# Computed band gap, ionisation energy and electron affinity for films that contain nitrogen

Here are 11 films that contain nitrogen. We calculated their band gap, ionisation energy and electron affinity with HSE06, using VASP 6.6.1. The geometries here were relaxed with r2SCAN first. These calculations used them as they were.

| crystal | crystal structure | film | band gap (eV) | ionisation energy (eV) | electron affinity (eV) |
|---|---|---|---|---|---|
| BN(10-10) | wurtzite | 8.8 Å | 5.168 | 7.16 | 2.0 |
| YScInN3(010) | Imm2 | 7.1 Å | 2.323 | 4.39 | 2.1 |
| CuSi2N3(110) | Cmc2_1 | 4.7 Å | 4.249 | 6.43 | 2.2 |
| YN(110) | rock salt | 8.6 Å | 0.740 | 3.03 | 2.3 |
| Al2PN(11-20) | P3m1 | 3.5 Å | 3.669 | 6.37 | 2.7 |
| YSc4N5(100) | I4/m | 14.4 Å | 1.232 | 3.96 | 2.7 |
| AlN(110) | rock salt | 10.0 Å | 2.333 | 5.40 | 3.1 |
| In2AsN(100) | Pmn2_1 | 3.9 Å | 2.365 | 5.69 | 3.3 |
| CdSiSbN(11-20) | P3m1 | 7.8 Å | 1.778 | 5.24 | 3.5 |
| In3P2N(11-20) | P3m1 | 3.9 Å | 2.548 | 6.01 | 3.5 |
| B3P2N(100) | Imm2 | 7.5 Å | 1.833 | 6.14 | 4.3 |

Which crystal has the highest ionisation energy? That's BN(10-10), at 7.16 eV. The lowest belongs to YN(110), at 3.03 eV. Now compare the band gap with the ionisation energy. A larger band gap mostly comes with a higher ionisation energy. But look at AlN(110) and B3P2N(100). AlN(110) has the larger band gap, 2.333 eV against 1.833 eV. Yet its ionisation energy is lower: 5.40 eV against 6.14 eV.